Below are 17 crystals that contain lead. We calculated their formation energy, density of states near the Fermi level and density with r2SCAN, using VASP 6.6.1. Whether all of these crystals can be made is not clear from these calculations. Some of them exist only on paper.

```
crystal           structure  formation energy (eV/atom)  DOS within 0.2 eV of the Fermi level (states/eV per atom)  density (g/cm³)
Ti4AlPbC2             P-6m2                      -0.757                                                      0.335             6.34
Cu2Pb                I4/mmm                       0.299                                                      0.394            10.66
LaSnPb2              P4/mmm                      -0.560                                                      0.607             9.50
IrPb              CsCl type                       0.605                                                      1.301            17.30
GeSnPb4                P3m1                       0.216                                                      0.201             7.52
Si2Sn2Pb                R3m                       0.256                                                      0.092             5.54
TiTaPb2O6             Fm-3m                      -2.447                                                      0.298             9.55
CoPb2TeO6             Fm-3m                      -1.243                                                      0.599             9.18
Li2InPb             Heusler                      -0.341                                                      0.293             6.76
TaPbO3     cubic perovskite                      -2.279                                                      0.420            10.91
Li2CdPb               F-43m                      -0.318                                                      0.106             6.72
SrMnPb2              I4/mmm                      -0.266                                                      0.451             7.58
Sr2FePbO6              I4/m                      -2.068                                                      0.027             6.75
HfNbPb2O6            P4/mmm                      -2.505                                                      0.380             9.48
HfNbPb2O6             Fm-3m                      -2.497                                                      0.430             9.49
PbC5                   P3m1                       1.370                                                      0.147             7.60
RhPbAsP                P3m1                      -0.072                                                      0.410             7.12
```

Compare the density and density of states near the Fermi level columns. Mostly, where the density is higher, the density of states near the Fermi level is higher too. Compare TiTaPb2O6 (density 9.55 g/cm³, density of states near the Fermi level 0.298 states/eV per atom) with SrMnPb2 (density 7.58 g/cm³, density of states near the Fermi level 0.451 states/eV per atom). TiTaPb2O6 has the higher density, yet the lower density of states near the Fermi level.

Cu2Pb and CoPb2TeO6 are also an exception. Cu2Pb has the higher density (10.66 g/cm³ against 9.18 g/cm³). But its density of states near the Fermi level is lower: 0.394 states/eV per atom against 0.599 states/eV per atom. The density spans from 5.54 g/cm³ for Si2Sn2Pb to 17.30 g/cm³ for IrPb.